## Effective hole mass and refractive index at 589 nm of crystals of two elements

Here we look at 6 crystals of two elements. For each one, the effective hole mass and refractive index at 589 nm were computed with r2SCAN+rVV10, using VASP, and the results are collected in the table.

```
crystal          hole mass (mₑ)  refractive index at 589 nm
CO2 (Cmce)                 2.58                       1.573
MoO3 (P2_1/m)              1.70                       2.654
WSe2 (P6_3/mmc)            0.83                       4.207
Ge2O3 (R-3)                0.68                       2.139
SnSe (Pnma)                0.32                       4.826
PbS (Cmcm)                 0.23                       4.581
```

A crystal with a larger effective hole mass will, more often than not, have a lower refractive index at 589 nm. MoO3 and Ge2O3 run against this tendency. MoO3 has the larger effective hole mass of the two (1.70 mₑ and 0.68 mₑ), while its refractive index at 589 nm is higher (2.654 and 2.139). Of all the crystals listed, SnSe has the highest refractive index at 589 nm and CO2 the lowest refractive index at 589 nm, with 4.826 and 1.573. Splitting the table helps here. Crystals that contain oxygen, 3 in all, average 2.122 in refractive index at 589 nm, and the rest average 4.538.